### Band gap and net spin moment per atom across crystals of four elements

The table below has 6 crystals of four elements in it. The columns are band gap and net spin moment per atom. None of it is measured. It all comes from PBEsol+U runs in Quantum ESPRESSO. The geometries here were relaxed with PBEsol first. These calculations used them as they were.

\begin{tabular}{lrr}
\hline
crystal & band gap (eV) & net moment per atom (μB) \\
\hline
CsNaMnF6 (F-43m) & 2.96 & 0.33 \\
Li2MnSiO4 (I-42m) & 2.71 & 0.00 \\
Ba2NiWO6 (Fm-3m) & 2.82 & 0.20 \\
Sr3VMnO8 (R3m) & 1.39 & 0.15 \\
CsRbMnF6 (F-43m) & 3.01 & 0.33 \\
CsKMnF6 (F-43m) & 3.00 & 0.33 \\
\hline
\end{tabular}

Which crystal has the largest band gap? That's CsRbMnF6, at 3.01 eV. The smallest belongs to Sr3VMnO8, at 1.39 eV. Now compare the net spin moment per atom with the band gap. A larger net spin moment per atom mostly comes with a larger band gap. The trend isn't perfect. Compare Sr3VMnO8 with Li2MnSiO4. Net spin moment per atom: 0.15 μB and 0.00 μB. Band gap: 1.39 eV and 2.71 eV. So Sr3VMnO8 has the larger net spin moment per atom, but its band gap is smaller.